Calculated minimum direct gaps for 18 crystals that contain aluminium follow. Method: PBE0@PBE, program: GPAW. The crystal structures used here had been relaxed with PBE. The mean atomic mass column comes from the chemical formula, not from the calculations.

| crystal | structure | minimum direct gap (eV) | mean atomic mass (u) |
|---|---|---|---|
| Al3In5O12 | P1 | 4.03 | 42.4 |
| Al2GaBN4 | P3m1 | 5.31 | 23.8 |
| Al4SbAsP2 | Pmm2 | 2.00 | 45.8 |
| Li3AlMo2As2O14 | P-1 | 5.46 | 27.9 |
| LiAlAs2O7 | C2 | 5.81 | 26.9 |
| AlGaAg2Se4 | I-4 | 2.30 | 78.5 |
| BaAl2SnO6 | R3 | 4.07 | 40.6 |
| Al5Ga2InN8 | P-42m | 4.22 | 31.3 |
| AlGaIn2N4 | Cm | 2.34 | 47.8 |
| AlGa5P6 | R3 | 2.80 | 46.8 |
| SrZrAl2O6 | R32 | 6.15 | 32.9 |
| YAlO3 | R-3c | 7.75 | 32.8 |
| AlGaBP3 | C222_1 | 2.75 | 33.4 |
| Al2O3 | R-3c | 8.39 | 20.4 |
| YAlO3 | I4/mcm | 6.29 | 32.8 |
| Al2Ga3InAs6 | Cm | 1.49 | 69.0 |
| LaAl2BiO6 | I-42m | 4.74 | 49.8 |
| AlGaAg2Te4 | I-4 | 1.99 | 102.9 |

The largest minimum direct gap in the table belongs to Al2O3 (8.39 eV), the smallest to Al2Ga3InAs6 (1.49 eV). Crystals with a higher mean atomic mass mostly have a smaller minimum direct gap. LaAl2BiO6 and AlGaBP3 go against this tendency. LaAl2BiO6 has the higher mean atomic mass (49.8 u against 33.4 u), yet its minimum direct gap is larger: 4.74 eV against 2.75 eV. A further case runs against the trend. Al2GaBN4 has a mean atomic mass of 23.8 u and a minimum direct gap of 5.31 eV, while YAlO3 (R-3c) has 32.8 u and 7.75 eV, so YAlO3 (R-3c) has the higher mean atomic mass of the two, yet its minimum direct gap is larger. With mean atomic mass of 32.9 u and 33.4 u, SrZrAl2O6 and AlGaBP3 are near twins in that respect. In minimum direct gap they differ: 6.15 eV and 2.75 eV. For the 9 crystals that contain oxygen, the mean minimum direct gap comes to 5.85 eV. The other crystals give 2.80 eV.